## The electron affinity, ionisation energy and band gap of films with (010) faces

The table below lists the electron affinity, ionisation energy and band gap of 18 films with (010) faces. All values were calculated with PBEsol in VASP.

```
crystal           crystal structure                     film  electron affinity (eV)  ionisation energy (eV)  band gap (eV)
CsHClF(010)                    Ima2                    6.9 Å                    1.63                    6.78          5.145
KIO3(010)                    P2_1/m                   12.7 Å                    2.73                    6.18          3.451
CaSc2ZrO6(010)               P2_1/c                    5.1 Å                    1.74                    5.17          3.430
NbAlO4(010)                    Pnc2                   11.5 Å                    4.30                    7.27          2.972
Mg5Se2S3(010)                    Cm                    8.2 Å                    3.34                    6.31          2.963
NaLiS2(010)                    C2/m                    4.6 Å                    3.36                    5.20          1.836
ZnInAgTe3(010)                   Cm                    4.5 Å                    3.70                    5.10          1.397
AlGaBP3(010)                   Imm2                    3.6 Å                    4.00                    5.21          1.208
GaInAsP(010)                     Cm                    8.1 Å                    4.04                    5.12          1.083
Ga2In2SbAs3(010)                 Cm                    8.5 Å                    3.95                    4.82          0.874
MgZnO2(010)                    C2/m                    7.5 Å                    3.97                    4.80          0.828
V2SeO4(010)                       –  12 Å, Se at the surface                    5.33                    6.11          0.781
Ag2Se(010)                     Cmcm                   11.6 Å                    4.40                    5.15          0.743
PbSnS2(010)                    Amm2                    6.2 Å                    4.08                    4.76          0.678
Y2ScAlN4(010)                  C2/m                    8.1 Å                    2.47                    3.09          0.616
In3As2P(010)                   Imm2                    6.4 Å                    4.56                    5.04          0.482
Ge3SnTe4(010)                    Cm                   10.6 Å                    4.24                    4.62          0.384
B2AsN(010)                     C2/m                    6.6 Å                    4.72                    5.09          0.371
```

The largest band gap in the table belongs to CsHClF(010) (5.145 eV), and the smallest to B2AsN(010) (0.371 eV). Across most of the table, the crystals with a larger band gap are also the ones with a higher ionisation energy. This does not hold for ZnInAgTe3(010) and V2SeO4(010). Although ZnInAgTe3(010) has the larger band gap of the two (1.397 eV against 0.781 eV), its ionisation energy is lower, at 5.10 eV against 6.11 eV. Likewise, PbSnS2(010) has a larger band gap than B2AsN(010) (0.678 eV and 0.371 eV), while its ionisation energy is lower than that of B2AsN(010) (4.76 eV and 5.09 eV).